The table below lists the calculated density of states near the Fermi level and work function of 11 films with (11-20) faces, obtained with AM05 in SIESTA. These values were computed on structures relaxed beforehand with PBEsol.

| crystal | crystal structure | film | DOS within 0.2 eV of the Fermi level (states/eV per atom) | work function (eV) |
|---|---|---|---|---|
| TaNbN(11-20) | P3m1 | 6.2 Å | 0.76 | 3.046 |
| ZrNbN2(11-20) | P-6m2 | 7.6 Å | 0.64 | 3.229 |
| AlWN2(11-20) | P3m1 | 7.4 Å | 0.18 | 3.483 |
| GePb(11-20) | P3m1 | 3.9 Å | 0.46 | 3.744 |
| ZnInNiBi(11-20) | P3m1 | 8.6 Å | 0.60 | 4.007 |
| CoCu(11-20) | R-3m | 8.6 Å | 1.06 | 4.263 |
| Si3Ge2C(11-20) | P3m1 | 5.5 Å | 0.41 | 4.655 |
| NiPt(11-20) | WC type | 5.4 Å | 1.94 | 4.774 |
| NiAs(11-20) | – | 7 Å, Ni at the surface | 0.61 | 4.787 |
| SnGeSiC(11-20) | P3m1 | 5.6 Å | 0.35 | 4.803 |
| CoNiAs2(11-20) | – | 7 Å, Co at the surface | 0.60 | 4.856 |

Of all entries, NiPt(11-20) shows the highest density of states near the Fermi level (1.94 states/eV per atom), while AlWN2(11-20) shows the lowest (0.18 states/eV per atom). If the crystals are sorted by density of states near the Fermi level, the work function column does not follow in any clear way.